We look at 19 crystals of space group P3m1 in this table. The columns hold the minimum optical phonon frequency, shear modulus, volume per atom and maximum zone-centre phonon frequency without LO shift. Every value was calculated with UPET 0.3.1 using PET-OMat-S.

\begin{tabular}{lrrrr}
\hline
crystal & min. optical phonon at Γ (cm⁻¹) & shear modulus (GPa) & volume per atom (Å³) & max. phonon at Γ, no LO shift (cm⁻¹) \\
\hline
MnFe2Co7 & 44 & 81 & 10.7 & 268.06 \\
Ge7Pb & 31 & 28 & 26.2 & 261.09 \\
MgCdS2 & 65 & 18 & 24.6 & 316.13 \\
AlGaBiP & 49 & 21 & 26.6 & 344.98 \\
TaCr2CN2 & 168 & 204 & 9.2 & 755.59 \\
Al5GaAs3P3 & 49 & 43 & 22.2 & 448.52 \\
Cs3SbAsCl9 & 21 & 5 & 34.5 & 307.08 \\
B3AsPN & 163 & 97 & 10.6 & 937.16 \\
CrW2MoN4 & 46 & 179 & 9.8 & 610.36 \\
Cd6TeSeS4 & 21 & 16 & 28.3 & 274.78 \\
Ti2Al9Ni2Cu2 & 71 & 54 & 15.7 & 381.34 \\
Hf2CrCN2 & 87 & 139 & 11.0 & 631.14 \\
KNaSi7 & 111 & 18 & 20.0 & 351.39 \\
FeRhBiAs & 104 & 29 & 18.7 & 230.52 \\
Ti2Fe8WMo & 81 & 77 & 12.3 & 372.95 \\
CsNaNbSe2 & 45 & 9 & 29.5 & 238.19 \\
InNi3AgBi & 57 & 25 & 16.0 & 186.81 \\
Ni2CuIr3 & 46 & 102 & 13.2 & 264.46 \\
ZrWN & 101 & 89 & 14.0 & 546.16 \\
\hline
\end{tabular}

The volume per atom and the shear modulus tend to move in opposite directions in this table. A crystal with a larger volume per atom will most often have a lower shear modulus. A few may break the pattern. Not every pair follows the trend. For Ge7Pb the volume per atom is 26.2 Å³ and the shear modulus is 28 GPa. For KNaSi7 they are 20.0 Å³ and 18 GPa. So Ge7Pb has the larger volume per atom, but its shear modulus is higher. Look also at Al5GaAs3P3 and InNi3AgBi. Here Al5GaAs3P3 has the larger volume per atom of the two, with 22.2 Å³ against 16.0 Å³. Still, its shear modulus of 43 GPa is higher than the 25 GPa found for InNi3AgBi. In this set, TaCr2CN2 has the highest shear modulus: 204 GPa. Cs3SbAsCl9 lies at the other end, with 5 GPa. Compare two groups. Group one: the 3 crystals that contain chromium, with a mean shear modulus of 174 GPa. Group two: the rest, with 44 GPa.